This table holds static permittivity, electronic permittivity and effective electron mass of 10 crystals of four elements. None of it is measured. I calculated everything with PBEsol in VASP 6.6.1.

| crystal | static relative permittivity | electronic relative permittivity | electron mass (mₑ) |
|---|---|---|---|
| ScGaCu2O4 (P-3m1) | 12.0 | 6.064 | 0.5 |
| Zr2HfGeO8 (P2/m) | 27.7 | 4.945 | 0.6 |
| K2NbSbO6 (Fm-3m) | 22.2 | 4.848 | 0.3 |
| TiSi2SnO8 (I-4m2) | 16.4 | 4.788 | 2.2 |
| K4Li4SeS3 (I4mm) | 8.3 | 3.845 | 0.3 |
| KTeCN (Pbcm) | 7.6 | 3.816 | 0.8 |
| ZnAlGaO4 (Imma) | 10.0 | 3.810 | 0.3 |
| Mg4ZrSnO8 (P2/m) | 14.0 | 3.704 | 0.4 |
| SiGeSn2O8 (C2) | 6.1 | 3.121 | 0.5 |
| RbKMg2F6 (Fm-3m) | 6.6 | 2.165 | 0.5 |

I find no clear relation between the effective electron mass and the electronic permittivity in this table. Mean effective electron mass: 1.0 mₑ for the 3 crystals that contain tin, 0.5 mₑ for the rest.